## Outward shift of the neighbours and defect formation energy across antimony vacancies

What follows are the calculated outward shift of the neighbours and defect formation energy of 15 antimony vacancies. The method was PBE, and the program was VASP.

<table>
<tr><th>crystal</th><th>crystal structure</th><th>defect</th><th>mean outward shift of neighbours (Å)</th><th>defect formation energy (eV)</th></tr>
<tr><td>Sb4Te5Se</td><td>Cm</td><td>Sb vacancy (site 2 of 4), cell of 29 atoms</td><td>0.086</td><td>1.53</td></tr>
<tr><td>Sb2Se3</td><td>–</td><td>Sb vacancy (6-fold site), sheet, cell of 29 atoms</td><td>0.042</td><td>1.98</td></tr>
<tr><td>Sb2Te3</td><td>–</td><td>Sb vacancy, sheet, cell of 34 atoms</td><td>−0.008</td><td>1.43</td></tr>
<tr><td>Bi2Sb2Te3Se3</td><td>–</td><td>Sb vacancy (next to 1 Se and 5 Te), sheet, cell of 19 atoms</td><td>−0.051</td><td>1.60</td></tr>
<tr><td>GeSb2Te4</td><td>–</td><td>Sb vacancy (site 2 of 2), sheet, cell of 27 atoms</td><td>−0.059</td><td>1.52</td></tr>
<tr><td>AlGaIn4Sb6</td><td>Pm</td><td>Sb vacancy (next to 1 Al, 1 Ga and 2 In), cell of 23 atoms</td><td>−0.067</td><td>2.28</td></tr>
<tr><td>GaInSb2</td><td>P-4m2</td><td>Sb vacancy, cell of 31 atoms</td><td>−0.085</td><td>2.17</td></tr>
<tr><td>Sb</td><td>R-3m</td><td>Sb vacancy, cell of 31 atoms</td><td>−0.117</td><td>1.41</td></tr>
<tr><td>Ga4InSb5</td><td>R3m</td><td>Sb vacancy (site 2 of 5), cell of 29 atoms</td><td>−0.157</td><td>2.64</td></tr>
<tr><td>AlGa2Sb2P</td><td>P3m1</td><td>Sb vacancy (next to 3 Al and 1 Ga), cell of 23 atoms</td><td>−0.190</td><td>2.84</td></tr>
<tr><td>Ga2InSb3</td><td>P3m1</td><td>Sb vacancy (next to 3 Ga and 1 In), cell of 23 atoms</td><td>−0.248</td><td>2.14</td></tr>
<tr><td>AlSb</td><td>zinc blende</td><td>Sb vacancy, cell of 31 atoms</td><td>−0.306</td><td>3.72</td></tr>
<tr><td>Ga4SbAs3</td><td>P-43m</td><td>Sb vacancy, cell of 31 atoms</td><td>−0.327</td><td>2.67</td></tr>
<tr><td>Al2SbP</td><td>P-4m2</td><td>Sb vacancy, cell of 31 atoms</td><td>−0.430</td><td>2.30</td></tr>
<tr><td>Al4Bi2SbP</td><td>P3m1</td><td>Sb vacancy, cell of 31 atoms</td><td>−0.717</td><td>2.67</td></tr>
</table>

Of all the crystals here, the Sb vacancy in AlSb has the highest defect formation energy, at 3.72 eV. The Sb vacancy in Sb has the lowest, at 1.41 eV. As a rule, the outward shift of the neighbours is smaller where the defect formation energy is higher. The Sb vacancy in Sb2Se3 and the Sb vacancy in Sb break the pattern. The defect formation energy of the Sb vacancy in Sb2Se3, 1.98 eV, is higher than the 1.41 eV of the Sb vacancy in Sb. Even so, its outward shift of the neighbours is larger: 0.042 Å against −0.117 Å. The defect formation energy barely separates the Sb vacancy in Ga4InSb5 (2.64 eV) from the Sb vacancy in Al4Bi2SbP (2.67 eV). The outward shift of the neighbours does, at −0.157 Å and −0.717 Å. The defects carry no charge. Their energies refer to atoms exchanged with the pure elements.